Poisson's ratio and mean nearest-neighbour distance of crystals that contain gallium

For 18 crystals that contain gallium, the Poisson's ratio and mean nearest-neighbour distance given here were computed with LDA, using CP2K.

```json
[
  {"crystal": "GaBi", "structure": "zinc blende", "Poisson's ratio": 0.274, "mean nearest-neighbour distance (Å)": 2.71},
  {"crystal": "GaAgTe2", "structure": "I-42d", "Poisson's ratio": 0.336, "mean nearest-neighbour distance (Å)": 2.65},
  {"crystal": "Al2GaInSb4", "structure": "Cm", "Poisson's ratio": 0.265, "mean nearest-neighbour distance (Å)": 2.65},
  {"crystal": "Al3GaSb4", "structure": "P-43m", "Poisson's ratio": 0.257, "mean nearest-neighbour distance (Å)": 2.63},
  {"crystal": "GaInTeSe", "structure": "R3m", "Poisson's ratio": 0.255, "mean nearest-neighbour distance (Å)": 2.61},
  {"crystal": "AlGaIn2Sb3As", "structure": "Amm2", "Poisson's ratio": 0.278, "mean nearest-neighbour distance (Å)": 2.60},
  {"crystal": "AlGaCuAgTe4", "structure": "I-4", "Poisson's ratio": 0.327, "mean nearest-neighbour distance (Å)": 2.58},
  {"crystal": "GaInSe2", "structure": "R3m", "Poisson's ratio": 0.253, "mean nearest-neighbour distance (Å)": 2.54},
  {"crystal": "Ga2SbAs", "structure": "P-4m2", "Poisson's ratio": 0.248, "mean nearest-neighbour distance (Å)": 2.50},
  {"crystal": "Ga4SbAs3", "structure": "P-43m", "Poisson's ratio": 0.249, "mean nearest-neighbour distance (Å)": 2.47},
  {"crystal": "Al2GaSbAs2", "structure": "P3m1", "Poisson's ratio": 0.258, "mean nearest-neighbour distance (Å)": 2.47},
  {"crystal": "AlGaIn2As2P2", "structure": "Fmm2", "Poisson's ratio": 0.277, "mean nearest-neighbour distance (Å)": 2.43},
  {"crystal": "GaInP2", "structure": "P-4m2", "Poisson's ratio": 0.272, "mean nearest-neighbour distance (Å)": 2.40},
  {"crystal": "Al3Ga2InP6", "structure": "P31m", "Poisson's ratio": 0.268, "mean nearest-neighbour distance (Å)": 2.36},
  {"crystal": "GaAlP2", "structure": "P-4m2", "Poisson's ratio": 0.254, "mean nearest-neighbour distance (Å)": 2.35},
  {"crystal": "AlGa3P4", "structure": "P-4m2", "Poisson's ratio": 0.248, "mean nearest-neighbour distance (Å)": 2.34},
  {"crystal": "GaN", "structure": "NiAs type", "Poisson's ratio": 0.394, "mean nearest-neighbour distance (Å)": 2.12},
  {"crystal": "Cr3GaN", "structure": "Pm-3m", "Poisson's ratio": 0.299, "mean nearest-neighbour distance (Å)": 2.03}
]
```

A near match in mean nearest-neighbour distance (2.65 Å for GaAgTe2, 2.63 Å for Al3GaSb4) does not carry over to the Poisson's ratio, which is 0.336 for GaAgTe2 and 0.257 for Al3GaSb4. Within this table there is no discernible connection between the mean nearest-neighbour distance and the Poisson's ratio.